**Calculated maximum gap near the Fermi level and defect formation energy of point defects in crystals that contain gallium**

For 7 point defects in crystals that contain gallium, the maximum gap near the Fermi level and defect formation energy were calculated with PBEsol using Quantum ESPRESSO 7.5. The results are given in the table.

| crystal | crystal structure | defect | max. gap near the Fermi level (eV) | defect formation energy (eV) |
|---|---|---|---|---|
| Al3GaO6 | R3 | Li interstitial, cell of 41 atoms | 4.38 | 2.2 |
| RbHf2GaO6 | P4/mmm | O vacancy (4-fold site), cell of 29 atoms | 2.70 | 1.9 |
| AlGa3As2P2 | P3m1 | Al interstitial, cell of 33 atoms | 0.80 | 2.1 |
| YGa3N4 | P-43m | Ga-on-Y antisite, cell of 32 atoms | 1.29 | 0.9 |
| GaCu2BSe4 | I-4 | O interstitial, cell of 33 atoms | 0.97 | -1.2 |
| GaInP2 | R3m | In vacancy, cell of 27 atoms | 0.52 | 3.7 |
| AlGa3O6 | R3 | O vacancy (site 2 of 2), cell of 39 atoms | 2.68 | 4.9 |

Within this table, the maximum gap near the Fermi level cannot be inferred from the defect formation energy. The two show no clear trend. Averaged over the 3 crystals that contain aluminium, the defect formation energy is 3.1 eV, while the other crystals give a mean of 1.3 eV. The defect formation energy ranges from -1.2 eV for the O interstitial in GaCu2BSe4 to 4.9 eV for the O vacancy in AlGa3O6.

All defects are neutral, and their energies refer to atoms exchanged with the pure elements.